For 9 point defects in crystals that contain tin, we calculated the change in volume per atom and distance to the site's neighbours with PET-OMat-S in UPET 0.3.1, and the results are collected below.

```
crystal	crystal structure	defect	change in volume (%)	mean distance to neighbours (Å)
KSn2Cl5	I4/mcm	25% In	0.3	2.63
Ge3Sn2	Cm	8.33% Sb	2.9	2.87
SnPb3S4	P4/mmm	12.5% I	6.4	3.17
Ge3SnO8	Cmmm	N-doped, cell of 24 atoms	0.8	1.99
Si7Sn	R3	12.5% Al	-0.6	2.51
Si4SnC5	R3m	6.67% B	1.6	1.98
SnPbTe2	R-3m	14.3% Sb	-0.8	3.15
Si3Ge3Sn2	P3m1	As-doped, cell of 32 atoms	0.2	2.61
Ta3Nb3Sn2	Pmm2	8.33% Zr	0.6	3.12
```

The distance to the site's neighbours ranges from 1.98 Å for Si4SnC5 with 6.67% B up to 3.17 Å for SnPb3S4 with 12.5% I. We see no consistent pattern between the distance to the site's neighbours and the change in volume per atom among these entries. SnPb3S4 with 12.5% I and SnPbTe2 with 14.3% Sb have almost the same distance to the site's neighbours (3.17 Å and 3.15 Å), but their change in volume per atom differs clearly: 6.4 % against -0.8 %.